### Computed density and mean nearest-neighbour distance of crystals of space group R3m

We run PBE calculations in Quantum ESPRESSO 7.5 on 6 crystals of space group R3m and collect their density and mean nearest-neighbour distance in the table below. One column is not a calculated result: the mean atomic mass, which we read off the formula.

| crystal | density (g/cm³) | mean atomic mass (u) | mean nearest-neighbour distance (Å) |
|---|---|---|---|
| Bi7Sb | 9.039 | 198.1 | 3.0656 |
| Si3Ge2 | 3.521 | 45.9 | 2.3979 |
| Al2GaInP4 | 3.394 | 45.3 | 2.3983 |
| GaSbN2 | 5.316 | 54.9 | 2.0324 |
| Ga3In2Sb5 | 5.352 | 104.8 | 2.7239 |
| SrZrNi2Sb2 | 6.628 | 90.0 | 2.6344 |

Of all these crystals, Al2GaInP4 shows the lowest density at 3.394 g/cm³, while Bi7Sb reaches 9.039 g/cm³, the highest density here. When the density goes up, the mean atomic mass mostly goes up with it.

One exception shows up with SrZrNi2Sb2 and Ga3In2Sb5: SrZrNi2Sb2 has the higher density (6.628 g/cm³ against 5.352 g/cm³), and still its mean atomic mass is lower, 90.0 u against 104.8 u. Why is Ga3In2Sb5 less dense than SrZrNi2Sb2 when its atoms are heavier? It comes down to room. The volume per atom of Ga3In2Sb5 is 32.50 Å³, while that of SrZrNi2Sb2 is 22.54 Å³, and density is mass over volume per atom.